### Point defects in crystals that contain sulfur: density of states near the Fermi level and maximum atomic spin moment

The table below lists the density of states near the Fermi level and maximum atomic spin moment of 10 point defects in crystals that contain sulfur, calculated with PBE+D3(BJ) in VASP.

```
crystal,crystal structure,defect,DOS within 0.4 eV of the Fermi level (states/eV per atom),max. spin moment of an atom (μB)
VMoSeS3,P3m1,"Bi-doped, cell of 24 atoms",0.354,0.000
NbVS4,P-6m2,"Nb vacancy, cell of 23 atoms",0.563,0.645
VMoS4,P-3m1,4.17% Br,0.390,0.712
VWS4,P-6m2,"Ga-doped, cell of 24 atoms",0.367,0.728
VWSe2S2,P3m1,25% As,0.496,0.730
VMoTe2S2,P3m1,"V-on-Mo antisite, cell of 24 atoms",0.495,0.737
ZrVS4,P-6m2,"As-doped, +1% biaxial strain in the (0001) plane, cell of 24 atoms",0.557,0.790
Ti2VSe2S4,P3m1,"I-doped, cell of 36 atoms",0.410,1.162
NbMo3S8,Pmm2,"Fe-doped, cell of 24 atoms",0.401,1.191
NiPS3,C2/m,25% Mg,0.216,1.222
```

In this table, the density of states near the Fermi level and the maximum atomic spin moment show no clear relation. The density of states near the Fermi level ranges from 0.216 states/eV per atom for NiPS3 with 25% Mg up to 0.563 states/eV per atom for the Nb vacancy in NbVS4.